### Crystals that contain barium: minimum optical phonon frequency and elastic constant C13

The minimum optical phonon frequency and elastic constant C13 below were calculated for 8 crystals that contain barium with SevenNet-l3i5, using SevenNet.

| crystal | structure | min. optical phonon at Γ (cm⁻¹) | C13 (GPa) |
|---|---|---|---|
| BaSrIr2O6 | P4/mmm | -111 | 142.8 |
| Ba2TiMnO6 | P4/mmm | -195 | 83.2 |
| Ba2SrZr3O9 | P4/mmm | -53 | 76.1 |
| BaCeO2F2 | R3m | 58 | 57.7 |
| Ba2ScBiO6 | P4/mmm | 72 | 57.4 |
| BaHfFe2O6 | R3 | 108 | 53.0 |
| BaMnCoAs2 | I-4m2 | 68 | 35.9 |
| BaSrAs | I4/mmm | 15 | 16.4 |

The elastic constant C13 is highest for BaSrIr2O6, at 142.8 GPa, and lowest for BaSrAs, at 16.4 GPa. As minimum optical phonon frequency rises, elastic constant C13 mostly falls. Against this tendency, the minimum optical phonon frequency of Ba2ScBiO6 exceeds that of BaSrAs (72 cm⁻¹ against 15 cm⁻¹), while its elastic constant C13 is higher: 57.4 GPa against 16.4 GPa.

The table gives imaginary frequencies with a minus sign. Their presence means that the structure is not stable in this form.